# Calculated effective electron mass and band gap of crystals that contain selenium

For 6 crystals that contain selenium, the effective electron mass and band gap were calculated with PBEsol in GPAW and are given in the table. Relaxation of the structures was done first, with PBE. Unlike the other columns, the mean atomic mass needs no calculation beyond the formula.

```
crystal             electron mass (mₑ)  mean atomic mass (u)  band gap (eV)
Mg2Cd2Te3Se (Amm2)               0.116                 91.90          1.027
Mg4Zn4Te7Se (Pm)                 0.126                 83.18          1.037
K8Te3Se (Pm-3m)                  0.302                 64.55          1.955
VCu3Se3S (R3m)                   1.511                 63.82          0.762
Rb4SeS4 (P-43m)                  1.865                 61.01          1.446
Mn2SeS (C222)                    1.140                 55.23          1.037
```

The largest band gap in the table belongs to K8Te3Se (1.955 eV), the smallest to VCu3Se3S (0.762 eV). In this table, band gap and mean atomic mass show no clear relation. The band gap hardly separates Mg2Cd2Te3Se (1.027 eV) from Mn2SeS (1.037 eV). Their mean atomic mass does: 91.90 u against 55.23 u.